### Data set on crystals of space group R3m that contain oxygen: Poisson's ratio and volume per atom

For 19 crystals of space group R3m that contain oxygen, the Poisson's ratio and volume per atom were computed with SevenNet-0 using SevenNet, and the results are collected in the following table.

| crystal | Poisson's ratio | volume per atom (Å³) |
|---|---|---|
| AlGaO3 | 0.307 | 9.9 |
| LiMg2Co3O8 | 0.324 | 10.0 |
| ScAlO3 | 0.297 | 10.6 |
| MgAlGa3CdO8 | 0.340 | 11.1 |
| Zn3AlGaO6 | 0.371 | 11.2 |
| AlInO3 | 0.312 | 11.3 |
| MgScGaO4 | 0.321 | 11.6 |
| CaZnFe4O8 | 0.327 | 11.8 |
| Mg2Zn3O5 | 0.350 | 12.4 |
| Zn2CuGeO4 | 0.411 | 12.5 |
| Zn4CdO5 | 0.383 | 13.3 |
| ScInCdO4 | 0.384 | 14.2 |
| ScFeSb2O6 | 0.342 | 14.5 |
| PrYO2F2 | 0.300 | 14.6 |
| ZrHfGe2O6 | 0.327 | 14.6 |
| ZrHfSn2O6 | 0.322 | 15.0 |
| ZrHfPb2O6 | 0.315 | 15.0 |
| BaTiO2 | 0.393 | 18.5 |
| CsRbCl2O6 | 0.327 | 20.5 |

The lowest Poisson's ratio was calculated for ScAlO3, 0.297, whereas Zn2CuGeO4 reaches the highest Poisson's ratio in the set, 0.411. For the crystals listed here, the volume per atom and the Poisson's ratio appear to be unrelated.

In ZrHfGe2O6 0.327, ZrHfSn2O6 0.322, ZrHfPb2O6 0.315, where one element is exchanged for successive members of the same group, the Poisson's ratio drops from each compound to the next. A mean Poisson's ratio of 0.368 is obtained for the 5 crystals that contain zinc, compared with 0.329 for the others.